# Computed mean nearest-neighbour distance, formation energy and isotopically pure lattice thermal conductivity at 300 K of crystals of space group P-4m2 that contain nitrogen

Here are mean nearest-neighbour distance, formation energy and isotopically pure lattice thermal conductivity at 300 K for 10 crystals of space group P-4m2 that contain nitrogen. The calculations used PET-OMat-S and were carried out in UPET 0.3.1. The mean atomic mass follows directly from the formula of each crystal.

```
crystal     mean nearest-neighbour distance (Å)  formation energy (eV/atom)  mean atomic mass (u)  lattice thermal conductivity at 300 K, single isotopes (W/(m K))
ScAl5N6                                    1.93                       -1.44                  22.0                                                               103
GaInN2                                     2.04                       -0.19                  53.1                                                                96
ScAlN2                                     1.98                       -1.45                  25.0                                                                88
AlBN2                                      1.70                       -1.02                  16.5                                                                85
ScGa5N6                                    1.99                       -0.68                  39.8                                                                80
ScAlGa2N4                                  1.97                       -0.99                  33.4                                                                63
ScInN2                                     2.13                       -0.81                  46.9                                                                56
ScGaN2                                     2.03                       -1.01                  35.7                                                                50
YGaN2                                      2.09                       -0.85                  46.7                                                                23
Al3GaAs2N2                                 2.16                       -0.44                  41.1                                                                19
```

The isotopically pure lattice thermal conductivity at 300 K ranges from 19 W/(m K) for Al3GaAs2N2 to 103 W/(m K) for ScAl5N6. Where the isotopically pure lattice thermal conductivity at 300 K is higher, the mean nearest-neighbour distance is usually smaller.

GaInN2 and ScAlGa2N4 run against this tendency. The isotopically pure lattice thermal conductivity at 300 K of GaInN2 is higher, at 96 W/(m K) against 63 W/(m K). Yet its mean nearest-neighbour distance is larger, at 2.04 Å against 1.97 Å. In ScAlN2 88 W/(m K), ScGaN2 50 W/(m K), ScInN2 56 W/(m K), one element goes down its group of the periodic table. The isotopically pure lattice thermal conductivity at 300 K rises and falls along the series.